Crystals of the CsCl type: calculated lattice parameter a and formation energy

Below are 14 crystals of the CsCl type. Their lattice parameter a and formation energy come from MACE-MPA-0 calculations carried out in MACE.

| crystal | a (Å) | formation energy (eV/atom) |
|---|---|---|
| NaTl | 3.887 | -0.1148 |
| MnMo | 2.980 | 0.1052 |
| NaIn | 3.812 | -0.0779 |
| ZnPt | 3.076 | -0.5340 |
| NbCo | 3.082 | -0.0001 |
| CuAu | 3.116 | -0.0403 |
| CuAg | 3.117 | 0.1180 |
| NiMo | 2.996 | 0.2874 |
| NiPt | 3.002 | -0.0069 |
| MnIr | 3.042 | -0.2066 |
| TiFe | 2.955 | -0.4068 |
| TaV | 3.155 | 0.0185 |
| AuIr | 3.194 | 0.6395 |
| ZrCo | 3.194 | -0.2826 |

The lattice parameter a ranges from 2.955 Å for TiFe to 3.887 Å for NaTl. The lattice parameter a and the formation energy vary here without a clear connection. The lattice parameter a hardly separates MnMo from TiFe (2.980 Å and 2.955 Å), while the formation energy does: 0.1052 eV/atom for MnMo, -0.4068 eV/atom for TiFe.